The table lists 16 films that contain zinc with their mean nearest-neighbour distance and surface energy. All values were calculated with Stillinger-Weber in LAMMPS.

\begin{tabular}{lrrrr}
\hline
crystal & crystal structure & film & mean nearest-neighbour distance (Å) & surface energy (J/m²) \\
\hline
ZnHg2Te3(010) & Imm2 & 20.0 Å & 2.70 & 0.437 \\
ZnHgS2(11-20) & P3m1 & 8.0 Å & 2.39 & 0.869 \\
Zn3SeS2(010) & Imm2 & 17.3 Å & 2.37 & 1.145 \\
ZnTe(110) & zinc blende & 6.4 Å & 2.64 & 0.720 \\
ZnSe(11-20) & R3m & 10.0 Å & 2.45 & 0.950 \\
ZnCdTeSe(11-20) & R3m & 10.9 Å & 2.55 & 0.748 \\
Zn6TeSe3S2(100) & C2 & 11.9 Å & 2.41 & 1.003 \\
Zn2CdSeS2(100) & Imm2 & 8.0 Å & 2.40 & 0.987 \\
Zn5Te3Se2(11-20) & R3m & 8.4 Å & 2.54 & 0.760 \\
Zn2Cd2HgS5(11-20) & R3m & 8.1 Å & 2.43 & 0.924 \\
HgZnTe2(11-20) & R3m & 11.1 Å & 2.68 & 0.542 \\
ZnHgSeS(11-20) & R3m & 16.3 Å & 2.43 & 0.788 \\
ZnCd2S3(100) & I-4m2 & 8.1 Å & 2.43 & 0.993 \\
ZnCdSeS(11-20) & R3m & 12.0 Å & 2.44 & 0.846 \\
ZnHg4S5(11-20) & R3m & 8.3 Å & 2.47 & 0.730 \\
Zn3Te2S(010) & Cm & 12.6 Å & 2.47 & 0.827 \\
\hline
\end{tabular}

In most cases, the crystal with the higher surface energy has the smaller mean nearest-neighbour distance. Some pairs break this pattern. ZnCd2S3(100) and ZnHgS2(11-20) form an exception. The surface energy of ZnCd2S3(100) is 0.993 J/m², against 0.869 J/m² for ZnHgS2(11-20). The mean nearest-neighbour distance of ZnCd2S3(100) is 2.43 Å, which is larger than the 2.39 Å of ZnHgS2(11-20). Among these crystals, the surface energy is highest for Zn3SeS2(010) (1.145 J/m²). It is lowest for ZnHg2Te3(010) (0.437 J/m²).